For 6 crystals that contain tellurium, we calculated the transverse speed of sound and formation energy with N12, using VASP, and collect the results here.

| crystal | transverse speed of sound (km/s) | formation energy (eV/atom) |
|---|---|---|
| Ag2HgSnTe3S (Cc) | 1.5 | -0.122 |
| In3AuP2Te2 (P-4m2) | 1.9 | -0.147 |
| In3AgP2Te2 (P-4m2) | 2.0 | -0.173 |
| AlAuTe2 (I-42d) | 1.8 | -0.188 |
| LiIn3P2Te2 (P-4m2) | 1.9 | -0.333 |
| MgHgTe2 (I-42d) | 1.5 | -0.389 |

Averaged over the 3 entries that contain indium, the transverse speed of sound is 1.9 km/s. For the rest it is 1.6 km/s. Here the transverse speed of sound does not follow the formation energy in any obvious way.

As with all such calculations, it remains open whether all of these crystals can be made. Several exist only on paper.